# Results for crystals that contain selenium: band gaps

For this sheet I ran PBE0 calculations in PySCF 2.15.1 on 11 crystals that contain selenium. The table gives the resulting band gaps. I took the crystal structures from earlier relaxations with PBE. I obtained the mean atomic mass from the formula of each crystal, not from the calculations.

\begin{tabular}{lrrr}
\hline
crystal & structure & mean atomic mass (u) & band gap (eV) \\
\hline
Li2Se & antifluorite & 31.0 & 4.91 \\
TaCu3Se2S2 & Cmm2 & 74.2 & 3.43 \\
ZnSe & wurtzite & 72.2 & 2.70 \\
In2CdSe4 & I-4 & 94.0 & 2.30 \\
ZnCdSe2 & P-4m2 & 83.9 & 2.18 \\
Cd4Te3Se & P-43m & 113.9 & 1.87 \\
Cd2HgSeS2 & P3m1 & 94.8 & 1.47 \\
Cd3TeSe2 & P3m1 & 103.8 & 1.33 \\
ZnHgSe2 & P6\_3mc & 106.0 & 1.10 \\
ZnHgSe2 & P3m1 & 106.0 & 1.04 \\
HgSe & wurtzite & 139.8 & 0.00 \\
\hline
\end{tabular}

I find the largest band gap for Li2Se (4.91 eV) and the smallest for HgSe (0.00 eV). In most cases, the crystal with the higher mean atomic mass has the smaller band gap. The tendency does not hold for Cd4Te3Se and Cd3TeSe2: although the mean atomic mass of Cd4Te3Se (113.9 u) is higher than that of Cd3TeSe2 (103.8 u), the band gap of Cd4Te3Se (1.87 eV) is larger than that of Cd3TeSe2 (1.33 eV). The mean band gap is 0.90 eV among the 4 crystals that contain mercury and 2.67 eV among the others.